We calculated the band gaps of 10 crystals of space group R-3 with PBE, running the calculations in GPAW 26.7.0. The table gathers the results. The structures used here were relaxed beforehand with PBEsol, another method. The mean atomic mass in the table is not a result of the calculations. It follows directly from the chemical formula.

| crystal | band gap (eV) | mean atomic mass (u) |
|---|---|---|
| Li8WO6 | 0.00 | 22 |
| ZnSiO3 | 3.98 | 28 |
| LiNbO3 | 3.98 | 30 |
| TiNiO3 | 0.96 | 31 |
| KNbO3 | 3.98 | 36 |
| Na3YCl6 | 5.29 | 37 |
| Li2NbBiO6 | 1.54 | 41 |
| CdTiO3 | 3.06 | 42 |
| Li2NbBiS6 | 0.00 | 51 |
| TiZnI6 | 0.42 | 109 |

Knowing the mean atomic mass of a crystal in this table tells you little about its band gap. Band gaps calculated with PBE are usually smaller than measured ones.